Computed maximum atomic spin moment and defect formation energy of point defects in crystals that contain tin

Below you find the maximum atomic spin moment and defect formation energy for 8 point defects in crystals that contain tin. The numbers are calculated values. We used PBE in Quantum ESPRESSO 7.5.

| crystal | crystal structure | defect | max. spin moment of an atom (μB) | defect formation energy (eV) |
|---|---|---|---|---|
| Sn3N4 | Fd-3m | Sn vacancy (4-fold site), cell of 27 atoms | 0.629 | 7.3 |
| Ni3Sn | P6_3/mmc | Ni-on-Sn antisite, cell of 24 atoms | 0.666 | 0.7 |
| Co3Sn2S2 | R-3m | Co vacancy, cell of 27 atoms | 0.181 | 0.5 |
| Zn2GeSnO6 | R3 | Zn-on-Sn antisite, cell of 40 atoms | 0.172 | 3.5 |
| MnCoNiSn | F-43m | Ni-on-Mn antisite, cell of 32 atoms | 3.434 | 0.3 |
| HfSn3O8 | Pmmm | Sn vacancy (site 1 of 3), cell of 23 atoms | 0.526 | 11.7 |
| MgZnSn2O6 | R3 | Sn vacancy (site 2 of 2), cell of 39 atoms | 0.530 | 9.9 |
| Tl2SnAs2S6 | P-3 | S-on-Tl antisite, cell of 33 atoms | 0.201 | 1.9 |

There is no clear link between the defect formation energy and the maximum atomic spin moment here. The Ni-on-Mn antisite in MnCoNiSn has the largest maximum atomic spin moment in the table, at 3.434 μB. The Zn-on-Sn antisite in Zn2GeSnO6 has the smallest maximum atomic spin moment, at 0.172 μB.

Each defect is neutral. Its energy is counted for atoms exchanged with the pure elements.